C-axis phonon-limited resistivity at 300 K and basal-plane product of resistivity and mean free path for crystals that contain vanadium

Each of the 9 crystals that contain vanadium below appears with its c-axis phonon-limited resistivity at 300 K and basal-plane product of resistivity and mean free path, computed with r2SCAN in the unnamed code.

```
crystal,c-axis phonon-limited resistivity at 300 K (μΩ cm),basal-plane product of resistivity and mean free path (×10⁻¹⁶ Ω m²)
TaNbVN3 (P-6),28,28.0
V2Sn (I4/mmm),30,13.2
VSi2 (I4/mmm),13,10.6
V2AlC (R-3m),51,9.1
V3Cu2 (I4/mmm),61,8.6
VMoN2 (P-6m2),163,8.2
VMo2 (I4/mmm),5,8.1
NbVMo2 (P4/mmm),5,6.5
TaV (P4/mmm),51,4.2
```

In this set of crystals, the c-axis phonon-limited resistivity at 300 K does not follow the basal-plane product of resistivity and mean free path in any clear way. The basal-plane product of resistivity and mean free path ranges from 4.2 ×10⁻¹⁶ Ω m² for TaV to 28.0 ×10⁻¹⁶ Ω m² for TaNbVN3. Although the basal-plane product of resistivity and mean free path of VMoN2 (8.2 ×10⁻¹⁶ Ω m²) is close to that of VMo2 (8.1 ×10⁻¹⁶ Ω m²), their c-axis phonon-limited resistivity at 300 K differs clearly, at 163 μΩ cm and 5 μΩ cm.